# Calculated mean nearest-neighbour distance and density of states near the Fermi level of sheets that contain gallium

The table below gives the mean nearest-neighbour distance and density of states near the Fermi level of 8 sheets that contain gallium, as calculated with r2SCAN in VASP 6.6.1.

| crystal | mean nearest-neighbour distance (Å) | DOS within 0.2 eV of the Fermi level (states/eV per atom) |
|---|---|---|
| GaAgSeS | 2.44 | 0.679 |
| NbGaTe2Se2 | 2.59 | 0.384 |
| ScGaGeTe4 | 2.84 | 0.373 |
| Na3Ga3Te2Se4 | 2.55 | 0.297 |
| GaInGeTe4 | 2.85 | 0.257 |
| Ga2TeSe2 | 2.62 | 0.244 |
| Ga3Hg3Te2Se4 | 2.53 | 0.236 |
| Ga3Au3Te2Se4 | 2.47 | 0.230 |

For the crystals listed, knowledge of the mean nearest-neighbour distance gives little indication of the density of states near the Fermi level.